**Table of density of states near the Fermi level, degree of spin polarisation near the Fermi level and volume per atom for crystals that contain manganese**

The table lists density of states near the Fermi level, degree of spin polarisation near the Fermi level and volume per atom for 7 crystals that contain manganese, calculated with r2SCAN+rVV10 in the unnamed code. Mean atomic mass comes from the formula, not from the calculations.

| crystal | DOS within 0.2 eV of the Fermi level (states/eV per atom) | degree of spin polarisation (%) | volume per atom (Å³) | mean atomic mass (u) |
|---|---|---|---|---|
| MnGeTe3 (R-3) | 0.368 | 99.79 | 28.4 | 102.1 |
| MnCo5Pd2 (I4/mmm) | 0.531 | 50.16 | 12.3 | 70.3 |
| Mn6AlNi (Pm-3) | 0.603 | 41.08 | 14.2 | 51.9 |
| LuMnRh2 (Heusler) | 0.453 | 26.72 | 16.0 | 108.9 |
| MnFe4Co3 (Im-3m) | 0.421 | 21.66 | 11.4 | 56.9 |
| Mn2N (P-31m) | 0.384 | 6.14 | 9.9 | 41.3 |
| Ti2MnSe2S4 (P3m1) | 0.129 | 5.87 | 19.9 | 48.5 |

A higher degree of spin polarisation near the Fermi level tends to go with a higher mean atomic mass in this set. Counterexample: MnCo5Pd2, degree of spin polarisation near the Fermi level 50.16 %, mean atomic mass 70.3 u, against LuMnRh2, degree of spin polarisation near the Fermi level 26.72 %, mean atomic mass 108.9 u. The degree of spin polarisation near the Fermi level is higher for MnCo5Pd2, the mean atomic mass lower. The degree of spin polarisation near the Fermi level ranges from 5.87 % for Ti2MnSe2S4 to 99.79 % for MnGeTe3.